### Surface energy and mean nearest-neighbour distance of films with (010) faces

We start from a table of 6 films with (010) faces. The columns give the surface energy and mean nearest-neighbour distance, which were obtained from SevenNet-l3i5 calculations run in SevenNet.

| crystal | crystal structure | film | surface energy (J/m²) | mean nearest-neighbour distance (Å) |
|---|---|---|---|---|
| TiSi(010) | Cmmm | 12.7 Å | 1.2 | 2.6367 |
| GaAl3As4(010) | Cm | 8.0 Å | 0.6 | 2.4483 |
| CoReP(010) | Pnma | 7.5 Å | 1.7 | 2.2640 |
| ZrO2(010) | P2_1/c | 7.9 Å | 2.0 | 2.0426 |
| TiGeO4(010) | Cmmm | 9.8 Å | 1.0 | 1.9013 |
| ZrSiN2F2(010) | Fdd2 | 7.4 Å | 0.9 | 1.7434 |

If we sort the crystals by mean nearest-neighbour distance, the surface energy values come out in no recognisable order. If we sort by surface energy, ZrO2(010) comes out on top with 2.0 J/m² and GaAl3As4(010) ends up last with 0.6 J/m².